For each of the 15 crystals of space group I-4 that contain phosphorus below, the transverse speed of sound and Young's modulus were calculated with PET-OMat-S, using UPET 0.3.1.

| crystal | transverse speed of sound (km/s) | Young's modulus (GPa) |
|---|---|---|
| SrCdSn2P4 | 1.616 | 29.2 |
| CdCuGe2P4 | 2.632 | 80.0 |
| MgCdSn2P4 | 2.698 | 74.3 |
| Cd2SiSnP4 | 2.761 | 84.0 |
| Ga5As4P | 2.875 | 99.5 |
| LiZnPO4 | 2.948 | 73.2 |
| LiBePS4 | 3.113 | 52.1 |
| MgCdSi2P4 | 3.417 | 92.4 |
| Zn2SiSnP4 | 3.447 | 115.4 |
| Al4SbAsP2 | 3.459 | 97.6 |
| Mg2SiGeP4 | 3.549 | 84.2 |
| AlGa4P5 | 3.671 | 121.9 |
| Zn2SiGeP4 | 3.803 | 130.9 |
| BeCdSi2P4 | 3.917 | 124.9 |
| BPO4 | 5.053 | 148.2 |

There is a broad tendency for the transverse speed of sound and the Young's modulus to rise together, with some exceptions. Compare LiBePS4 and CdCuGe2P4: the transverse speed of sound is higher for LiBePS4 (3.113 km/s as opposed to 2.632 km/s), yet the Young's modulus of LiBePS4 is lower, at 52.1 GPa against 80.0 GPa. Another exception is Mg2SiGeP4, whose transverse speed of sound of 3.549 km/s is higher than the 2.875 km/s of Ga5As4P, while its Young's modulus of 84.2 GPa is nonetheless lower than that of Ga5As4P, which is 99.5 GPa.